Computed volume per atom, density of states near the Fermi level and density of crystals that contain yttrium

For 10 crystals that contain yttrium, I calculated the volume per atom, density of states near the Fermi level and density with PBEsol in SIESTA, and the results are in the table below. Only the mean atomic mass is not a result of the calculations, since it follows from the formula.

```json
[
  {"crystal": "LuYAu6", "structure": "R-3m", "volume per atom (Å³)": 19.05, "DOS within 0.2 eV of the Fermi level (states/eV per atom)": 0.42, "mean atomic mass (u)": 180.7, "density (g/cm³)": 15.75},
  {"crystal": "YAu2P2", "structure": "I4/mmm", "volume per atom (Å³)": 18.30, "DOS within 0.2 eV of the Fermi level (states/eV per atom)": 0.39, "mean atomic mass (u)": 109.0, "density (g/cm³)": 9.88},
  {"crystal": "YSb", "structure": "rock salt", "volume per atom (Å³)": 28.68, "DOS within 0.2 eV of the Fermi level (states/eV per atom)": 0.15, "mean atomic mass (u)": 105.3, "density (g/cm³)": 6.10},
  {"crystal": "Y3Zn2Ag", "structure": "P4/mmm", "volume per atom (Å³)": 21.81, "DOS within 0.2 eV of the Fermi level (states/eV per atom)": 0.93, "mean atomic mass (u)": 84.2, "density (g/cm³)": 6.41},
  {"crystal": "YInCu2", "structure": "Heusler", "volume per atom (Å³)": 17.38, "DOS within 0.2 eV of the Fermi level (states/eV per atom)": 0.34, "mean atomic mass (u)": 82.7, "density (g/cm³)": 7.90},
  {"crystal": "YCu", "structure": "Pnma", "volume per atom (Å³)": 20.60, "DOS within 0.2 eV of the Fermi level (states/eV per atom)": 0.68, "mean atomic mass (u)": 76.2, "density (g/cm³)": 6.14},
  {"crystal": "Y2Ni3AsCl", "structure": "R3m", "volume per atom (Å³)": 17.05, "DOS within 0.2 eV of the Fermi level (states/eV per atom)": 0.54, "mean atomic mass (u)": 66.3, "density (g/cm³)": 6.46},
  {"crystal": "YNbCS", "structure": "R3m", "volume per atom (Å³)": 15.46, "DOS within 0.2 eV of the Fermi level (states/eV per atom)": 0.28, "mean atomic mass (u)": 56.5, "density (g/cm³)": 6.06},
  {"crystal": "Y2PdO4", "structure": "I4/mmm", "volume per atom (Å³)": 12.73, "DOS within 0.2 eV of the Fermi level (states/eV per atom)": 0.29, "mean atomic mass (u)": 49.7, "density (g/cm³)": 6.49},
  {"crystal": "YNi2B2C", "structure": "I4/mmm", "volume per atom (Å³)": 10.58, "DOS within 0.2 eV of the Fermi level (states/eV per atom)": 0.48, "mean atomic mass (u)": 40.0, "density (g/cm³)": 6.28}
]
```

Between the density of states near the Fermi level and the density there is no clear connection in these results. In terms of density of states near the Fermi level, the range runs from 0.15 states/eV per atom for YSb up to 0.93 states/eV per atom for Y3Zn2Ag.

Keep in mind that some of these crystals exist only on paper, and the calculations say nothing about whether each one can be made.